For 9 silicon-doped crystals, the table lists the maximum gap near the Fermi level, distance to the site's neighbours and substitution energy as computed with PBEsol. I ran all calculations in VASP.

| crystal | crystal structure | defect | max. gap near the Fermi level (eV) | mean distance to neighbours (Å) | substitution energy (eV) |
|---|---|---|---|---|---|
| NbAsO5 | P4/nmm | Si-doped, cell of 28 atoms | 3.3 | 1.634 | -3.110 |
| P3N5 | Imm2 | Si-doped, cell of 32 atoms | 2.5 | 1.703 | 0.455 |
| C | diamond | Si-doped, cell of 32 atoms | 3.6 | 1.750 | 3.785 |
| AlAgO2 | P6_3/mmc | Si-doped, cell of 32 atoms | 1.1 | 1.827 | 1.800 |
| Sc2GaInO6 | R3 | Si-doped, cell of 40 atoms | 3.0 | 1.842 | -0.370 |
| AlGa5PN5 | R3 | Si-doped, cell of 24 atoms | 1.4 | 1.883 | 0.339 |
| Al3Ga2P5 | Imm2 | Si-doped, cell of 30 atoms | 1.3 | 2.278 | 1.212 |
| MgIn2S4 | I4_1/amd | Si-doped, cell of 28 atoms | 1.1 | 2.402 | 1.113 |
| ZrCoSb | half-Heusler | Si-doped, cell of 24 atoms | 1.0 | 2.543 | 0.752 |

I observe a tendency for the maximum gap near the Fermi level to decrease as the distance to the site's neighbours increases, with some exceptions. An exception is found for Si-doped AlGa5PN5 and Si-doped AlAgO2: the distance to the site's neighbours of Si-doped AlGa5PN5 is larger (1.883 Å against 1.827 Å), yet its maximum gap near the Fermi level is larger (1.4 eV against 1.1 eV). For Si-doped AlAgO2 and Si-doped Sc2GaInO6, the maximum gaps near the Fermi level (1.1 eV and 3.0 eV) differ clearly, although the distances to the site's neighbours (1.827 Å and 1.842 Å) are nearly the same.